**Computed maximum gap near the Fermi level and defect formation energy across point defects in crystals that contain selenium**

The table below lists maximum gap near the Fermi level and defect formation energy for 15 point defects in crystals that contain selenium, all calculated at the PBE+D3(BJ) level with VASP 6.6.1.

```
crystal     crystal structure                                                                                         defect  max. gap near the Fermi level (eV)  defect formation energy (eV)
WSeS                       Pm                                                      S vacancy (site 4 of 4), cell of 23 atoms                                0.52                          3.67
WMo3Se3S5                P3m1                                               W-on-Mo antisite (site 3 of 3), cell of 36 atoms                                0.61                          0.26
W3MoSe5S3                P3m1                                               S-on-Se antisite (site 2 of 5), cell of 36 atoms                                0.59                         -0.60
Ga4TeSe3                 P3m1                                              Te-on-Se antisite (site 3 of 3), cell of 32 atoms                                0.51                          0.54
SbSeI                    Pnma                                                             I-on-Se antisite, cell of 36 atoms                                1.25                          0.75
Al2Se2BrCl               Pmm2  Al vacancy (next to 2 Cl and 4 Se), −1.2% biaxial strain in the (001) plane, cell of 23 atoms                                1.63                          3.49
In2SeS                     Cm                                                      S vacancy (site 1 of 4), cell of 31 atoms                                0.31                          2.46
PtSnSe2S2                P3m1                                                    Se vacancy (next to 3 Sn), cell of 23 atoms                                0.51                          1.26
GaInSe2                 P-6m2                                                               F interstitial, cell of 33 atoms                                0.38                         -2.43
GaIn3Se4                 P3m1                                                     Se vacancy (site 1 of 4), cell of 31 atoms                                0.41                          2.18
SnSe2               CdI2 type                                                            Se-on-Sn antisite, cell of 27 atoms                                0.45                          2.09
W4Se3S5                  P3m1                                                      S vacancy (site 1 of 5), cell of 35 atoms                                0.51                          3.53
Ga3InSe3S                P3m1                                           Ga vacancy (next to 1 Ga and 3 Se), cell of 31 atoms                                0.72                          2.32
W2Se3S                   P3m1                                                                    S vacancy, cell of 23 atoms                                0.46                          3.79
Al2SeS                  P-6m2                                                             Al-on-S antisite, cell of 72 atoms                                0.55                          4.66
```

For maximum gap near the Fermi level, the range runs from 0.31 eV for the S vacancy in In2SeS up to 1.63 eV for the Al vacancy in Al2Se2BrCl. As far as this table goes, knowing the maximum gap near the Fermi level says little about the defect formation energy. In these results, defects are neutral and energies refer to atoms exchanged with the pure elements.